**Mean nearest-neighbour distance, maximum zone-centre phonon frequency without LO shift and minimum optical phonon frequency across crystals of space group Cmmm**

Below are mean nearest-neighbour distance, maximum zone-centre phonon frequency without LO shift and minimum optical phonon frequency of 14 crystals of space group Cmmm. The values come from SevenNet-0 calculations run in SevenNet 0.13.0. Mean atomic mass is not a calculated result. It follows from the formula.

| crystal | mean nearest-neighbour distance (Å) | max. phonon at Γ, no LO shift (cm⁻¹) | min. optical phonon at Γ (cm⁻¹) | mean atomic mass (u) |
|---|---|---|---|---|
| PtRuO4 | 1.98 | 646.6 | 110 | 60 |
| FeSnF4 | 2.13 | 399.7 | 36 | 42 |
| Cu2AgF4 | 2.04 | 490.4 | -40 | 44 |
| TiV2MoO8 | 1.96 | 666.0 | -51 | 31 |
| ScNbO4 | 2.03 | 743.2 | -89 | 34 |
| ZrHf2Pb3O9 | 2.20 | 772.6 | -127 | 81 |
| Sb4TeSO4 | 2.46 | 408.3 | -135 | 71 |
| ZrSn2Pb3O9 | 2.19 | 759.2 | -138 | 73 |
| La2Al3BiO9 | 2.05 | 733.0 | -143 | 47 |
| Hf3NbO8 | 2.19 | 616.8 | -176 | 63 |
| Sr3Zr2TiO9 | 2.15 | 810.2 | -221 | 42 |
| W2MoO9 | 1.93 | 934.7 | -226 | 51 |
| NbAl3O7 | 1.89 | 1009.7 | -352 | 26 |
| TaV2MoO8 | 1.99 | 672.7 | -434 | 42 |

The largest mean nearest-neighbour distance in the table belongs to Sb4TeSO4 (2.46 Å), the smallest to NbAl3O7 (1.89 Å). A larger mean nearest-neighbour distance generally goes with a higher mean atomic mass, though not in every case.

FeSnF4 and PtRuO4 break the pattern. Mean nearest-neighbour distance: 2.13 Å for FeSnF4, 1.98 Å for PtRuO4. Mean atomic mass: 42 u for FeSnF4, 60 u for PtRuO4, so the mean atomic mass of FeSnF4 is lower. Compare PtRuO4 and TiV2MoO8: mean nearest-neighbour distance nearly equal at 1.98 Å and 1.96 Å, mean atomic mass well apart at 60 u and 31 u.

A minus sign in the phonon frequency column denotes an imaginary frequency, which indicates that the structure is not stable in its current form.